### Crystals of four elements: elastic constant C13, shear modulus and elastic constant C12

GPAW 26.7.0 was used with PBE to calculate elastic constant C13, shear modulus and elastic constant C12. The calculations cover 13 crystals of four elements. The table below gives the results. Unlike the other values, the mean atomic mass requires no calculation. The formula determines it.

```
crystal     structure  mean atomic mass (u)  C13 (GPa)  shear modulus (GPa)  C12 (GPa)
CsRb3I2Br2     I4/mmm                   100        3.5                  5.1        3.3
K2Si2Pb2O7        P-3                    51       13.1                 21.4       37.7
GeSnTeSe          R3m                    99       20.2                 21.6       19.8
CaGa2GeTe      P6_3mc                    76       20.6                 24.7       22.0
Mg2CdPCl3      P4/mmm                    43       33.2                 29.8       24.1
Al2GaAsP2       I-4m2                    43       55.1                 44.9       28.7
Al2InAs2N       I-4m2                    55       60.0                 36.1       61.8
Cu3AgSO           R3m                    58       61.5                  8.6       39.9
Sc2AlBiO6         R-3                    42       62.0                 70.6      118.4
Al2CuAgO4       P-6m2                    36       72.2                 67.1       77.5
Ba2ZrTiO6        P4mm                    51       78.9                 86.1       83.3
Cu3AuSO           R3m                    73       87.0                  3.1       75.7
YCoCuP2         I-4m2                    55       98.4                 74.2       69.0
```

The elastic constant C12 and the elastic constant C13 mostly rise together. Where the elastic constant C12 is higher, the elastic constant C13 is usually higher too. Sc2AlBiO6 and YCoCuP2 are an example of an exception. Although the elastic constant C12 of Sc2AlBiO6 is higher, at 118.4 GPa against 69.0 GPa, its elastic constant C13 is lower, at 62.0 GPa against 98.4 GPa. Of the crystals in the table, 6 contain oxygen. Their mean elastic constant C12 is 72.1 GPa. For the rest the mean is 32.7 GPa. For Sc2AlBiO6, the elastic constant C12 is 118.4 GPa. No other crystal in the table reaches this value. At the other end, CsRb3I2Br2 has the lowest elastic constant C12, 3.3 GPa.